## Table of mean nearest-neighbour distance, density and isotopically pure lattice thermal conductivity at 300 K for crystals that contain oxygen

For 9 crystals that contain oxygen, the table gives the mean nearest-neighbour distance, density and isotopically pure lattice thermal conductivity at 300 K as calculated with PET-OMAD-S in UPET. Unlike the other columns, the mean atomic mass is taken from the formula, not from the calculations.

| crystal | structure | mean nearest-neighbour distance (Å) | mean atomic mass (u) | density (g/cm³) | lattice thermal conductivity at 300 K, single isotopes (W/(m K)) |
|---|---|---|---|---|---|
| B6O | R-3m | 1.5738 | 11.55 | 2.63 | 219.9 |
| NaAlO2 | R-3m | 2.0414 | 20.49 | 3.58 | 18.2 |
| Zr3N2O3 | Cmcm | 2.0949 | 43.71 | 5.15 | 13.7 |
| Mg3ZnO4 | R-3m | 2.1090 | 25.29 | 4.44 | 11.0 |
| Ti3N2O3 | Cmcm | 1.9531 | 27.45 | 4.05 | 9.1 |
| Ga2O3 | P6_3/mmc | 1.9484 | 37.49 | 6.05 | 6.2 |
| Ba2ZnMoO6 | Fm-3m | 2.1296 | 53.20 | 6.71 | 3.4 |
| LaTaO4 | C2/c | 1.9891 | 63.98 | 7.63 | 2.2 |
| LuVO4 | I4_1/a | 1.8214 | 48.32 | 7.09 | 1.8 |

The density and the isotopically pure lattice thermal conductivity at 300 K mostly move in opposite directions: crystals with a higher density usually show a lower isotopically pure lattice thermal conductivity at 300 K. The tendency does not hold for Zr3N2O3 and Ti3N2O3. Although Zr3N2O3 has a higher density (5.15 g/cm³, compared with 4.05 g/cm³), its isotopically pure lattice thermal conductivity at 300 K is higher: 13.7 W/(m K) against 9.1 W/(m K). No crystal here exceeds B6O in isotopically pure lattice thermal conductivity at 300 K, and none falls below LuVO4.